# The density and mean nearest-neighbour distance of crystals that contain oxygen

This table gives calculated values of the density and mean nearest-neighbour distance for 11 crystals that contain oxygen. The calculations were carried out with MACE-MPA-0 in MACE. The mean atomic mass is derived from the composition given by the formula, not from any calculation.

```json
[
  {"crystal": "Li2TaVO6 (P4/m)", "mean atomic mass (u)": 34.2, "density (g/cm³)": 5.222, "mean nearest-neighbour distance (Å)": 2.001},
  {"crystal": "TiTa2NbO8 (Imm2)", "mean atomic mass (u)": 52.6, "density (g/cm³)": 7.396, "mean nearest-neighbour distance (Å)": 2.005},
  {"crystal": "Hg2Pt2O7 (Fd-3m)", "mean atomic mass (u)": 82.1, "density (g/cm³)": 10.754, "mean nearest-neighbour distance (Å)": 2.072},
  {"crystal": "GeO2 (Cc)", "mean atomic mass (u)": 34.9, "density (g/cm³)": 3.369, "mean nearest-neighbour distance (Å)": 1.760},
  {"crystal": "MgZn2CdO4 (Ima2)", "mean atomic mass (u)": 41.4, "density (g/cm³)": 4.881, "mean nearest-neighbour distance (Å)": 2.004},
  {"crystal": "MgZn4CdO6 (Cm)", "mean atomic mass (u)": 41.2, "density (g/cm³)": 5.242, "mean nearest-neighbour distance (Å)": 2.012},
  {"crystal": "GdY3Cu2O8 (Amm2)", "mean atomic mass (u)": 48.5, "density (g/cm³)": 6.286, "mean nearest-neighbour distance (Å)": 2.128},
  {"crystal": "CsTlBi2O4 (C2)", "mean atomic mass (u)": 102.4, "density (g/cm³)": 6.399, "mean nearest-neighbour distance (Å)": 2.301},
  {"crystal": "Ba3TaRhO7 (I4mm)", "mean atomic mass (u)": 67.3, "density (g/cm³)": 7.176, "mean nearest-neighbour distance (Å)": 2.199},
  {"crystal": "LiTaO3 (Fd-3m)", "mean atomic mass (u)": 47.2, "density (g/cm³)": 5.521, "mean nearest-neighbour distance (Å)": 2.115},
  {"crystal": "SrNd4PbO8 (Amm2)", "mean atomic mass (u)": 71.4, "density (g/cm³)": 6.882, "mean nearest-neighbour distance (Å)": 2.374}
]
```

The mean atomic mass and the mean nearest-neighbour distance tend to rise together: most crystals with a higher mean atomic mass also have a larger mean nearest-neighbour distance. The comparison of TiTa2NbO8 with LiTaO3 runs against this pattern. Although TiTa2NbO8 has a higher mean atomic mass (52.6 u versus 47.2 u), its mean nearest-neighbour distance of 2.005 Å is smaller than that of LiTaO3 (2.115 Å). In this set, SrNd4PbO8 stands at the top in mean nearest-neighbour distance, with 2.374 Å, and GeO2 at the bottom, with 1.760 Å.